**Calculated gap between filled and empty levels and distance to the site's neighbours for selenium-doped crystals**

I calculated the gap between filled and empty levels and distance to the site's neighbours of 9 selenium-doped crystals with r2SCAN in the unnamed code, and the results are in the table below.

| crystal | crystal structure | defect | gap between filled and empty levels (eV) | mean distance to neighbours (Å) |
|---|---|---|---|---|
| CuCSN | R3m | Se-doped, cell of 32 atoms | 2.348 | 1.81 |
| Zn2PN3 | Cmc2_1 | Se-doped, cell of 36 atoms | 0.500 | 2.32 |
| LiNbO2 | P6_3/mmc | Se-doped, cell of 32 atoms | 1.651 | 2.39 |
| TaCu3Te4 | P-43m | Se-doped, cell of 32 atoms | 1.268 | 2.46 |
| ZnSnO3 | R-3 | Se-doped, cell of 40 atoms | 0.597 | 2.48 |
| AlGa2In2P5 | Cm | Se-doped, cell of 30 atoms | 0.000 | 2.57 |
| Nb4As3P | C2 | Se-doped, cell of 32 atoms | 0.000 | 2.61 |
| YN | rock salt | Se-doped, cell of 54 atoms | 0.000 | 2.66 |
| In3As2P | Pmm2 | Se-doped, cell of 24 atoms | 0.000 | 2.75 |

Se-doped In3As2P has the largest distance to the site's neighbours in the table, 2.75 Å, and Se-doped CuCSN the smallest, 1.81 Å. On the whole, the distance to the site's neighbours tends to be smaller where the gap between filled and empty levels is larger. Se-doped TaCu3Te4 and Se-doped Zn2PN3 go against this. The gap between filled and empty levels of Se-doped TaCu3Te4 is larger (1.268 eV against 0.500 eV), but its distance to the site's neighbours is larger than that of Se-doped Zn2PN3 (2.46 Å against 2.32 Å).